This file holds band gap, mean nearest-neighbour distance and density for 9 crystals that contain phosphorus. The values come from MS2 calculations run in GPAW.

| crystal | structure | band gap (eV) | mean nearest-neighbour distance (Å) | density (g/cm³) |
|---|---|---|---|---|
| AlB2AsP2 | P3m1 | 0.9 | 2.034 | 3.404 |
| GaB3P4 | P-43m | 0.8 | 2.052 | 3.417 |
| GaIn2BP4 | P-4m2 | 0.9 | 2.313 | 4.421 |
| GaAlP2 | I-42d | 2.0 | 2.370 | 3.195 |
| Ga3AsP2 | P3m1 | 1.6 | 2.390 | 4.467 |
| CdAsP | I2_12_12_1 | 0.8 | 2.422 | 5.157 |
| AlSbP2 | P-4m2 | 0.0 | 2.448 | 3.575 |
| AlGaIn2As2P2 | Fmm2 | 1.2 | 2.455 | 4.626 |
| MoP | NiAs type | 0.0 | 2.456 | 7.324 |

- Among these crystals, the density of MoP is highest, at 7.324 g/cm³. The density of GaAlP2 is lowest, at 3.195 g/cm³.
- Crystals with a higher density mostly have a larger mean nearest-neighbour distance as well. There are exceptions.
- One exception is GaB3P4. It has a higher density than GaAlP2 (3.417 g/cm³ against 3.195 g/cm³), but its mean nearest-neighbour distance is smaller (2.052 Å against 2.370 Å).
- Likewise, Ga3AsP2 has a higher density than AlSbP2, 4.467 g/cm³ against 3.575 g/cm³, but a smaller mean nearest-neighbour distance, 2.390 Å against 2.448 Å.